# Lattice parameter a and density of states near the Fermi level of crystals of the NiAs type

Listed below are the lattice parameter a and density of states near the Fermi level of 12 crystals of the NiAs type. The values were calculated with the unnamed code at the PBEsol level.

| crystal | a (Å) | DOS within 0.2 eV of the Fermi level (states/eV per atom) |
|---|---|---|
| ThSi | 4.15 | 0.881 |
| GeSn | 4.00 | 0.506 |
| SiPb | 3.89 | 0.558 |
| ZrTe | 3.69 | 0.357 |
| HfTe | 3.63 | 0.306 |
| TiTe | 3.61 | 0.633 |
| PdS | 3.58 | 0.483 |
| NbAs | 3.39 | 0.481 |
| TaP | 3.26 | 0.340 |
| TaC | 3.10 | 0.418 |
| AlAg | 2.92 | 0.335 |
| ZnCu | 2.63 | 0.304 |

A larger lattice parameter a is generally accompanied by a higher density of states near the Fermi level, although the trend is not strict. This tendency is not followed by HfTe and TaC. Although the lattice parameter a of HfTe is larger (3.63 Å against 3.10 Å), its density of states near the Fermi level of 0.306 states/eV per atom is lower than the 0.418 states/eV per atom of TaC. Among the crystals listed, ThSi exhibits the highest density of states near the Fermi level, at 0.881 states/eV per atom, while ZnCu exhibits the lowest, at 0.304 states/eV per atom. For the series TiTe 0.633 states/eV per atom, ZrTe 0.357 states/eV per atom, HfTe 0.306 states/eV per atom, obtained by moving one element down its group, each step is accompanied by a decrease in density of states near the Fermi level.